**Calculation of transverse speed of sound, estimated Vickers hardness and maximum zone-centre phonon frequency without LO shift for crystals that contain silicon**

This table contains 16 crystals that contain silicon. Their transverse speed of sound, estimated Vickers hardness and maximum zone-centre phonon frequency without LO shift were computed in UPET 0.3.1 with PET-MAD-S 1.6.

| crystal | structure | transverse speed of sound (km/s) | estimated Vickers hardness (GPa) | max. phonon at Γ, no LO shift (cm⁻¹) |
|---|---|---|---|---|
| Si3SnC4 | Pmm2 | 5.835 | 23.0 | 852.9 |
| Si4GeSnN8 | Pm | 4.279 | 11.7 | 1049.5 |
| Si7Ge3C4 | R3m | 4.448 | 11.5 | 816.2 |
| Si11Ge | Cm | 4.593 | 8.3 | 506.1 |
| Si9Ge5 | Cm | 3.803 | 7.6 | 490.6 |
| Si5Sn | I-4m2 | 3.769 | 6.9 | 483.4 |
| Si3Ge3Sn2C2 | R3m | 3.003 | 6.7 | 735.0 |
| Si5Ge6Sn | C2 | 3.158 | 6.4 | 400.8 |
| Si4Ge5Sn | I-4 | 3.128 | 6.4 | 397.5 |
| Si6Ge7Sn | R3m | 3.175 | 6.4 | 408.3 |
| Si4GeSn | P3m1 | 3.378 | 6.3 | 483.0 |
| Si3Ge2Sn | Imm2 | 3.132 | 6.1 | 462.1 |
| Si11Sn5 | Pm | 3.133 | 5.7 | 474.4 |
| Si3GeSn2 | Imm2 | 2.892 | 5.5 | 438.1 |
| Si5Sn7 | C2 | 2.498 | 4.5 | 423.4 |
| SiGe2Sn3 | Cm | 2.301 | 4.1 | 359.3 |

Where the estimated Vickers hardness is higher, the transverse speed of sound is mostly higher too. This tendency is not followed by Si3Ge3Sn2C2 and Si4GeSn. Although Si3Ge3Sn2C2 has the higher estimated Vickers hardness (6.7 GPa, compared with 6.3 GPa for Si4GeSn), its transverse speed of sound of 3.003 km/s is lower than the 3.378 km/s of Si4GeSn.

A further exception is found for Si4GeSnN8 and Si11Ge: the estimated Vickers hardness of Si4GeSnN8 is higher (11.7 GPa against 8.3 GPa), yet its transverse speed of sound is lower (4.279 km/s against 4.593 km/s). The lowest estimated Vickers hardness was calculated for SiGe2Sn3 and the highest for Si3SnC4, with values of 4.1 GPa and 23.0 GPa respectively. Averaged over the 3 crystals that contain carbon, the estimated Vickers hardness is 13.7 GPa, while the remaining crystals average 6.6 GPa.